# Oxygen vacancies in crystals that contain oxygen: defect formation energy and gap between filled and empty levels

Here are 10 oxygen vacancies in crystals that contain oxygen. The columns show defect formation energy and gap between filled and empty levels. These are calculated values. The method is PBEsol, and the program is Quantum ESPRESSO.

| crystal | crystal structure | defect | defect formation energy (eV) | gap between filled and empty levels (eV) |
|---|---|---|---|---|
| ZnHgO2 | R3m | O vacancy (1-fold site), cell of 27 atoms | 0.2 | 0.82 |
| K2NbSbO6 | Pmm2 | O vacancy (site 5 of 5), cell of 29 atoms | 3.0 | 0.29 |
| Ga2CdSnO6 | P-3m1 | O vacancy (next to 3 Sn), cell of 29 atoms | 3.6 | 0.34 |
| WO3 | P4/nmm | O vacancy (next to 1 W), cell of 31 atoms | 3.9 | 0.00 |
| K2Sn2O3 | I2_13 | O vacancy, cell of 27 atoms | 4.0 | 0.52 |
| BaSnO3 | P4/mmm | O vacancy (site 2 of 2), −3% biaxial strain in the (001) plane, cell of 29 atoms | 4.3 | 1.55 |
| LiNbO2 | P6_3/mmc | O vacancy, cell of 31 atoms | 5.8 | 1.15 |
| HfO2 | Pca2_1 | O vacancy (3-fold site), cell of 23 atoms | 6.6 | 1.23 |
| Mg2ZnO3 | C2/m | O vacancy (next to 6 Mg), −1% biaxial strain in the (11-20) plane, cell of 23 atoms | 6.8 | 1.17 |
| NaScO2 | R-3m | O vacancy, cell of 27 atoms | 6.8 | 0.83 |

The gap between filled and empty levels tends to follow the defect formation energy. Crystals whose defect formation energy is higher mostly have a gap between filled and empty levels that is larger. Not every pair fits. The O vacancy in NaScO2 has the higher defect formation energy, 6.8 eV compared with 4.3 eV for the O vacancy in BaSnO3. Its gap between filled and empty levels, 0.83 eV, is smaller than the 1.55 eV of the O vacancy in BaSnO3. The O vacancy in WO3 and the O vacancy in ZnHgO2 likewise go against the tendency. The defect formation energy of the O vacancy in WO3 is 3.9 eV, and that of the O vacancy in ZnHgO2 is 0.2 eV. The higher defect formation energy belongs to the O vacancy in WO3. Even so, the O vacancy in WO3 has the smaller gap between filled and empty levels. Its value is 0.00 eV, compared with 0.82 eV for the O vacancy in ZnHgO2. The O vacancy in BaSnO3 has the largest gap between filled and empty levels in the table, at 1.55 eV. The O vacancy in WO3 has the smallest, at 0.00 eV.